# Surface energy and mean nearest-neighbour distance of films that contain copper

For 10 films that contain copper, we calculated the surface energy and mean nearest-neighbour distance using MACE-MPA-0 as implemented in MACE, and the results are collected here.

| crystal | crystal structure | film | surface energy (J/m²) | mean nearest-neighbour distance (Å) |
|---|---|---|---|---|
| CeCu2Ge2(100) | I4/mmm | 8.2 Å | 1.3 | 2.567 |
| AlCuAg(100) | I4mm | 7.8 Å | 1.2 | 2.565 |
| CuCl(11-20) | wurtzite | 5.7 Å | -0.1 | 2.251 |
| Cu4Pt(10-11) | R-3m | 4.5 Å | 1.6 | 2.490 |
| NiCu3(010) | C2/m | 5.0 Å | 1.7 | 2.446 |
| CoCuTe4(001) | P2_1/c | 6.3 Å | 0.2 | 2.557 |
| MnAlCdCu(110) | P4mm | 6.0 Å | 1.2 | 2.597 |
| SrCuSb(11-20) | P6_3/mmc | 4.5 Å | 0.7 | 2.696 |
| TiCu(001) | P4/nmm | 5.8 Å | 2.1 | 2.602 |
| Cu2Pt(010) | P2_1/m | 4.0 Å | 1.7 | 2.527 |

Across these crystals, the surface energy gives little guide to the mean nearest-neighbour distance. The surface energy is highest for TiCu(001) (2.1 J/m²) and lowest for CuCl(11-20) (-0.1 J/m²).